Crystals of space group P3m1: minimum direct gap and effective hole mass

Given: the minimum direct gap and effective hole mass of 8 crystals of space group P3m1, as calculated with PW91 in GPAW. The structures had been relaxed beforehand with a different method, r2SCAN. The mean atomic mass follows directly from the formula and is not a calculated value.

| crystal | minimum direct gap (eV) | mean atomic mass (u) | hole mass (mₑ) |
|---|---|---|---|
| Cd4Te3Se | 0.33 | 114 | 0.14 |
| GeSn2Te2Se | 0.43 | 107 | 0.31 |
| Zn2TeSe | 0.52 | 84 | 0.22 |
| MgZnCd4S6 | 1.37 | 61 | 0.46 |
| Zn2SeS | 1.42 | 60 | 0.33 |
| HfSiC2 | 1.37 | 58 | 0.94 |
| ZrSiC2 | 0.90 | 36 | 0.38 |
| ZnSiN2 | 0.75 | 30 | 0.65 |

- The largest effective hole mass belongs to HfSiC2, at 0.94 mₑ, and the smallest effective hole mass to Cd4Te3Se, at 0.14 mₑ.
- Where the mean atomic mass is higher, the effective hole mass tends to be smaller.
- An exception: GeSn2Te2Se has a higher mean atomic mass than Zn2TeSe (107 u against 84 u), and still its effective hole mass of 0.31 mₑ is larger than that of Zn2TeSe, 0.22 mₑ.
- The 3 crystals that contain silicon have a mean effective hole mass of 0.66 mₑ, the others one of 0.29 mₑ.